## Table of calculated band gaps: crystals of three elements

For 13 crystals of three elements, the band gaps were calculated with HSE06 using VASP, and the results are given in the table. The mean atomic mass is not a result of the calculations but follows directly from the chemical formula.

```
crystal          structure  band gap (eV)  mean atomic mass (u)
Sn2TeSe             P4/mmm            0.2                   111
Sn2TeS              P4/mmm            0.4                    99
CdHgS2               P-4m2            1.2                    94
LiTlSe2              P-4m2            1.2                    92
NaCaI3    cubic perovskite            3.3                    89
MgZnTe2              P-4m2            2.4                    86
NaTlS2               P-4m2            1.7                    73
GaAlAs2              P-4m2            1.9                    62
Al7InAs8             F-43m            2.1                    56
GaAl3As4              Amm2            2.0                    56
Sr2SO               P4/mmm            3.4                    56
Mg2ZnO3              P-3m1            4.9                    27
ScAlN2              P4/mmm            1.8                    25
```

The largest band gap in the table is found for Mg2ZnO3 (4.9 eV), and the smallest band gap for Sn2TeSe (0.2 eV). Across the table, a larger band gap mostly coincides with a lower mean atomic mass. An exception to this tendency is provided by NaCaI3 and ScAlN2: NaCaI3 has the larger band gap of the two (3.3 eV against 1.8 eV), yet its mean atomic mass (89 u) is higher than that of ScAlN2 (25 u). Averaged over the 3 crystals that contain tellurium, the band gap is 1.0 eV. For the other crystals, the average is 2.4 eV.